**Results for films with (11-20) faces: ionisation energy and electron affinity**

Here the calculated ionisation energy and electron affinity are shown for 12 films with (11-20) faces. The values come from LDA calculations carried out in CP2K. Before these calculations, the structures had been relaxed with a different method, PBEsol.

<table>
<tr><th>crystal</th><th>crystal structure</th><th>film</th><th>ionisation energy (eV)</th><th>electron affinity (eV)</th></tr>
<tr><td>ZnCd3Se4(11-20)</td><td>P3m1</td><td>6.3 Å</td><td>5.96</td><td>4.150</td></tr>
<tr><td>AlGa4P2N3(11-20)</td><td>R3m</td><td>3.4 Å</td><td>5.93</td><td>3.633</td></tr>
<tr><td>MgO(11-20)</td><td>wurtzite</td><td>9.9 Å</td><td>5.84</td><td>2.967</td></tr>
<tr><td>MgCd2AsP(11-20)</td><td>P3m1</td><td>6.3 Å</td><td>5.09</td><td>5.054</td></tr>
<tr><td>GaIn2As3(11-20)</td><td>P3m1</td><td>6.3 Å</td><td>5.05</td><td>4.715</td></tr>
<tr><td>GaAlN2(11-20)</td><td>R-3m</td><td>5.9 Å</td><td>4.89</td><td>4.834</td></tr>
<tr><td>CoAgO2(11-20)</td><td>R-3m</td><td>5.7 Å</td><td>4.81</td><td>4.774</td></tr>
<tr><td>Si3Ge2Sn(11-20)</td><td>P3m1</td><td>8.1 Å, H-capped</td><td>4.48</td><td>3.266</td></tr>
<tr><td>Bi4Te3(11-20)</td><td>R-3m</td><td>9.0 Å</td><td>4.45</td><td>4.317</td></tr>
<tr><td>ScGaN2(11-20)</td><td>R-3m</td><td>6.2 Å</td><td>4.41</td><td>3.322</td></tr>
<tr><td>Sc2Ni2SnTe(11-20)</td><td>R3m</td><td>8.6 Å</td><td>4.01</td><td>3.985</td></tr>
<tr><td>ScAlN2(11-20)</td><td>R-3m</td><td>4.5 Å</td><td>3.88</td><td>3.735</td></tr>
</table>

For these crystals, the electron affinity does not follow the ionisation energy in any clear way.